### Maximum zone-centre phonon frequency without LO shift and shear modulus of crystals that contain tin

The maximum zone-centre phonon frequency without LO shift and shear modulus of 6 crystals that contain tin, calculated at the MACE-MPA-0 level with MACE 0.3.16, are listed in the table.

| crystal | structure | max. phonon at Γ, no LO shift (cm⁻¹) | shear modulus (GPa) |
|---|---|---|---|
| Mn2FeSnC | P4/mmm | 511.9 | 76 |
| ZrSi5SnC5 | Cm | 765.6 | 69 |
| Co2NiSn2S2 | C2/m | 368.0 | 54 |
| TaSnC2 | P-4m2 | 499.8 | 36 |
| SiGeSn2 | C2/m | 329.4 | 21 |
| Sr2SnBiP2 | P4mm | 318.0 | 10 |

As a general tendency, crystals whose shear modulus is higher also have a higher maximum zone-centre phonon frequency without LO shift. One counterexample is found in Mn2FeSnC, whose shear modulus is higher than that of ZrSi5SnC5 (76 GPa against 69 GPa) while its maximum zone-centre phonon frequency without LO shift is lower (511.9 cm⁻¹ against 765.6 cm⁻¹). The 3 crystals that contain carbon show a mean maximum zone-centre phonon frequency without LO shift of 592.4 cm⁻¹, compared with 338.5 cm⁻¹ for the remaining ones. The highest maximum zone-centre phonon frequency without LO shift is found for ZrSi5SnC5 (765.6 cm⁻¹), the lowest for Sr2SnBiP2 (318.0 cm⁻¹).